# Films that contain zinc: calculated ionisation energy, surface energy, electron affinity and band gap

The table below gives ionisation energy, surface energy, electron affinity and band gap for 17 films that contain zinc. All values were obtained from r2SCAN calculations carried out in the unnamed code.

| crystal | crystal structure | film | ionisation energy (eV) | surface energy (J/m²) | electron affinity (eV) | band gap (eV) |
|---|---|---|---|---|---|---|
| HgZnTe2(11-20) | R3m | 8.9 Å | 5.3 | 0.186 | 3.905 | 1.423 |
| ZnHgSe2(100) | Pna2_1 | 10.7 Å | 5.7 | 0.252 | 4.546 | 1.197 |
| ZnCdTe2(010) | Cm | 11.1 Å | 5.5 | 0.278 | 3.545 | 1.920 |
| ZnCdSeS(11-20) | R3m | 10.0 Å | 6.0 | 0.286 | 4.012 | 1.976 |
| ZnCdSe2(11-20) | R3m | 4.1 Å | 6.1 | 0.294 | 3.514 | 2.537 |
| Zn2CdSe3(10-10) | P6_3mc | 10.6 Å | 5.8 | 0.316 | 4.030 | 1.781 |
| ZnSe(11-20) | R3m | 4.0 Å | 6.1 | 0.332 | 3.057 | 3.080 |
| ZnTe(11-20) | P6_422 | 7.1 Å | 4.9 | 0.357 | 4.055 | 0.888 |
| ZnInAsSe(11-20) | R3m | 4.2 Å | 5.6 | 0.387 | 3.392 | 2.245 |
| ZnCN2(110) | I-42d | 15.5 Å | 6.3 | 0.418 | 2.891 | 3.407 |
| ZnCd2S3(100) | C2 | 12.0 Å | 6.3 | 0.477 | 4.141 | 2.151 |
| ZnInAsTe(11-20) | R3m | 6.4 Å | 5.3 | 0.485 | 4.226 | 1.053 |
| ZnP2(100) | Pna2_1 | 18.4 Å | 5.2 | 0.614 | 3.560 | 1.625 |
| BaZn2P2(100) | I4/mmm | 5.9 Å | 3.8 | 0.979 | 3.538 | 0.310 |
| ZnO(10-10) | wurtzite | 8.5 Å | 5.9 | 1.098 | 4.470 | 1.402 |
| TaZn2N3(100) | Cmc2_1 | 14.6 Å | 5.8 | 1.119 | 3.200 | 2.553 |
| ZnGeO3(10-11) | R-3 | 8.2 Å | 7.4 | 1.535 | 5.044 | 2.388 |

A higher ionisation energy is mostly accompanied by a larger band gap in this set, though not in every case. Compared with TaZn2N3(100), ZnCd2S3(100) has a higher ionisation energy (6.3 eV versus 5.8 eV) but a band gap that is smaller (2.151 eV versus 2.553 eV), contrary to the general tendency.

The tendency likewise fails for ZnO(10-10) and ZnCdTe2(010). At 5.9 eV, the ionisation energy of ZnO(10-10) is higher than the 5.5 eV of ZnCdTe2(010), while its band gap, at 1.402 eV, is smaller than that of ZnCdTe2(010) (1.920 eV). The band gap ranges from 0.310 eV for BaZn2P2(100) to 3.407 eV for ZnCN2(110).